Each of the 8 sheets that contain molybdenum in this table comes with its ionisation energy, electron affinity and band gap, as calculated with HSE06@PBE in GPAW 26.7.0. The crystal structures were relaxed beforehand with rev-vdW-DF2, a different method from the one used for these values.

```
crystal                     form  ionisation energy (eV)  electron affinity (eV)  band gap (eV)
MoTe2    turned 180°, Te over Mo                     4.9                    3.54            1.4
MoCl3               single layer                     5.9                    4.26            1.7
MoSe2    turned 180°, Se over Se                     5.5                    3.52            1.9
MoSnO5                  2 layers                     9.5                    5.38            4.1
WMoSe4                  2 layers                     5.3                    3.50            1.8
MoO3                single layer                     9.6                    6.33            3.2
MoBr2O2                 2 layers                     7.6                    5.33            2.3
MoS2                    2 layers                     5.7                    3.84            1.9
```

Here electron affinity and ionisation energy go hand in hand. Where the electron affinity is larger, the ionisation energy is usually higher too. The trend does not hold for MoTe2 and MoSe2. With 3.54 eV against 3.52 eV, MoTe2 is the one whose electron affinity is larger, but its ionisation energy is lower (4.9 eV against 5.5 eV).